## Data: Young's modulus, Poisson's ratio and linear thermal expansion coefficient at 300 K of crystals of four elements

The table lists Young's modulus, Poisson's ratio and linear thermal expansion coefficient at 300 K for 9 crystals of four elements, calculated with PET-OMAD-S in UPET.

| crystal | structure | Young's modulus (GPa) | Poisson's ratio | linear thermal expansion at 300 K (×10⁻⁶/K) |
|---|---|---|---|---|
| ZnCd2Te2Se | P3m1 | 44 | 0.344 | 7.5 |
| SrCaZnN2 | Cmcm | 96 | 0.287 | 14.1 |
| RbKMg2F6 | Fm-3m | 113 | 0.242 | 19.0 |
| LiGa2AgTe4 | I-4 | 40 | 0.315 | 11.2 |
| BaAlGeH | P3m1 | 85 | 0.198 | 15.2 |
| Na2In2SeS3 | Cm | 69 | 0.252 | 21.2 |
| Hf2TiC2N | P-3m1 | 427 | 0.205 | 5.8 |
| SnPb2SeS2 | P-3m1 | 65 | 0.297 | 25.9 |
| Mg2AgAuSb2 | P-4m2 | 50 | 0.373 | 18.2 |

Poisson's ratio ranges from 0.198 for BaAlGeH to 0.373 for Mg2AgAuSb2. The table shows a tendency toward a lower Poisson's ratio in crystals with a higher Young's modulus. Against the tendency: Young's modulus 113 GPa for RbKMg2F6 and 85 GPa for BaAlGeH, Poisson's ratio 0.242 and 0.198. The Poisson's ratio of RbKMg2F6 is thus higher despite its higher Young's modulus.